**Crystals of space group R3 that contain sulfur: density, lattice parameter a and effective electron mass**

For 8 crystals of space group R3 that contain sulfur, density, lattice parameter a and effective electron mass were calculated with SIESTA 5.4.2 at the PBE level, and the results are collected below. Only the mean atomic mass does not come from the calculations, since it follows directly from the formula.

```
crystal    density (g/cm³)  a (Å)  electron mass (mₑ)  mean atomic mass (u)
AlGaIn2S6             4.16   6.46               0.079                    52
TiCdSb2S6             4.23   6.80               0.589                    60
LuAl2GaS6             4.15   6.33               0.265                    49
ScAl2GaS6             3.16   6.25               0.840                    36
TiZnSb2S6             4.09   6.70               0.724                    55
Al2GaInS6             3.70   6.30               0.126                    43
Li2TaNbS6             4.07   6.33               0.573                    48
Na2TaNbS6             3.88   6.72               0.494                    51
```

In general, the mean atomic mass is higher where the lattice parameter a is larger, with some exceptions. Against this trend, Na2TaNbS6 has a larger lattice parameter a than AlGaIn2S6 (6.72 Å and 6.46 Å), but its mean atomic mass of 51 u is lower than the 52 u of AlGaIn2S6.

Ranked by lattice parameter a, TiCdSb2S6 stands at the top with 6.80 Å and ScAl2GaS6 at the bottom with 6.25 Å. For the rest of the table the mean lattice parameter a is 6.64 Å, whereas the 4 crystals that contain gallium average 6.33 Å. Calculations with PBE tend to give slightly larger volumes than measured, and hence slightly lower densities.